Using GPAW with PBEsol, the density of states near the Fermi level and Fermi velocity were calculated for 9 crystals that contain platinum. The table shows the results. The crystal structures were relaxed beforehand with PBE, a different method from the one used for these values. One column is not a calculated result: the mean atomic mass, which is fixed by the formula.

| crystal | DOS within 0.2 eV of the Fermi level (states/eV per atom) | mean atomic mass (u) | mean Fermi velocity (×10⁵ m/s) |
|---|---|---|---|
| Al2CoPt (P4/mmm) | 0.360 | 77 | 5.984 |
| Li2PtSb (F-43m) | 0.316 | 83 | 8.046 |
| Al2Pt (antifluorite) | 0.396 | 83 | 9.912 |
| MnPtAs (half-Heusler) | 0.284 | 108 | 6.199 |
| NaPdPtSb (P3m1) | 0.538 | 112 | 5.019 |
| FePdPt (P3m1) | 0.791 | 119 | 4.517 |
| MnPtSb (half-Heusler) | 0.308 | 124 | 6.964 |
| TaCoPtRu (P4mm) | 1.033 | 134 | 2.289 |
| Pd2Pt (I4/mmm) | 2.117 | 136 | 2.757 |

The Fermi velocity ranges from 2.289 ×10⁵ m/s for TaCoPtRu to 9.912 ×10⁵ m/s for Al2Pt. A higher Fermi velocity mostly goes with a lower density of states near the Fermi level in this table.

Compare Al2Pt with MnPtAs. The Fermi velocity of Al2Pt is higher (9.912 ×10⁵ m/s against 6.199 ×10⁵ m/s), while its density of states near the Fermi level is higher (0.396 states/eV per atom against 0.284 states/eV per atom). Splitting the table, the 3 crystals that contain palladium give a mean Fermi velocity of 4.098 ×10⁵ m/s and the remaining ones 6.566 ×10⁵ m/s.